## Density, formation energy and volume per atom for a set of crystals that contain cadmium

Listed here are 18 crystals that contain cadmium with their density, formation energy and volume per atom, calculated with MACE-MPA-0 in MACE. Mean atomic masses are taken from the formulas, not from the calculations. Whether every crystal here can be made is not shown by calculations of this kind. Some of them exist only on paper.

| crystal | structure | density (g/cm³) | formation energy (eV/atom) | volume per atom (Å³) | mean atomic mass (u) |
|---|---|---|---|---|---|
| Al2CdSe4 | spinel | 4.897 | -0.78 | 23.36 | 69 |
| MgCd3O4 | Cmc2_1 | 5.655 | -1.54 | 15.62 | 53 |
| ZnCdPb6Se8 | P2/m | 7.502 | -0.52 | 28.40 | 128 |
| CdS | P6_3mc | 4.559 | -0.65 | 26.31 | 72 |
| Zn2CdS3 | P3m1 | 4.248 | -0.73 | 22.11 | 57 |
| Cd7Se5S2 | R3m | 5.080 | -0.63 | 29.09 | 89 |
| Cd3Ni2Pt2Sn3 | Pm | 10.203 | -0.25 | 19.55 | 120 |
| SrDyCdSbO6 | F-43m | 6.650 | -2.26 | 14.49 | 58 |
| Ce2CdPt2Pb | Cm | 11.076 | -0.73 | 24.74 | 165 |
| CdCu2SnTe4 | I-42m | 5.771 | -0.25 | 31.24 | 109 |
| HfCdCu2O4 | C2/m | 6.770 | -1.83 | 14.78 | 60 |
| Ca2Cd2SO3 | P4/mmm | 4.899 | -1.77 | 16.31 | 48 |
| MgCd2TeSe2 | Cmc2_1 | 4.740 | -0.78 | 31.22 | 89 |
| CdPt3 | Cu3Au type | 17.581 | -0.18 | 16.47 | 174 |
| CdHgSbCl | P3m1 | 5.537 | -0.27 | 35.26 | 118 |
| PrCd3 | Fm-3m | 8.070 | -0.32 | 24.60 | 120 |
| MgZnCd2O4 | P3m1 | 5.388 | -1.62 | 14.58 | 47 |
| Mn2CdHg | Heusler | 9.796 | 0.28 | 17.92 | 106 |

In general, a higher formation energy goes with a higher mean atomic mass, with some exceptions. The tendency does not hold for Mn2CdHg and Ce2CdPt2Pb. Although the formation energy of Mn2CdHg is higher (0.28 eV/atom against -0.73 eV/atom), its mean atomic mass is lower (106 u against 165 u).

CdCu2SnTe4 and ZnCdPb6Se8 likewise depart from the trend. Of the two, CdCu2SnTe4 has the higher formation energy (-0.25 eV/atom and -0.52 eV/atom). The mean atomic mass of CdCu2SnTe4 (109 u) is nonetheless lower than that of ZnCdPb6Se8 (128 u). The formation energy is highest for Mn2CdHg and lowest for SrDyCdSbO6.